Here we compare 6 crystals of space group Pmmm that contain copper. For each, the table gives the Fermi velocity, density, lattice parameter b and lattice parameter a. These were calculated with LDA, using SIESTA 5.4.2.

```
crystal	mean Fermi velocity (×10⁵ m/s)	density (g/cm³)	b (Å)	a (Å)
CaCuSeO	5.3	4.72	3.94	3.81
NiCuPdSn	6.0	10.58	3.73	3.70
AlCuAgPt	7.3	11.79	3.84	3.55
CaCuSO	5.8	4.08	3.99	3.55
Cu3Pt	7.0	13.40	3.47	2.65
Mn2AlCu	2.6	7.11	3.59	2.59
```

The range of the lattice parameter b runs from 3.47 Å for Cu3Pt to 3.99 Å for CaCuSO. A larger lattice parameter b usually means a lower density in this table. The link is a tendency, not an exact one. One exception is AlCuAgPt against Mn2AlCu. AlCuAgPt has the larger lattice parameter b (3.84 Å against 3.59 Å). Yet its density is higher: 11.79 g/cm³ against 7.11 g/cm³.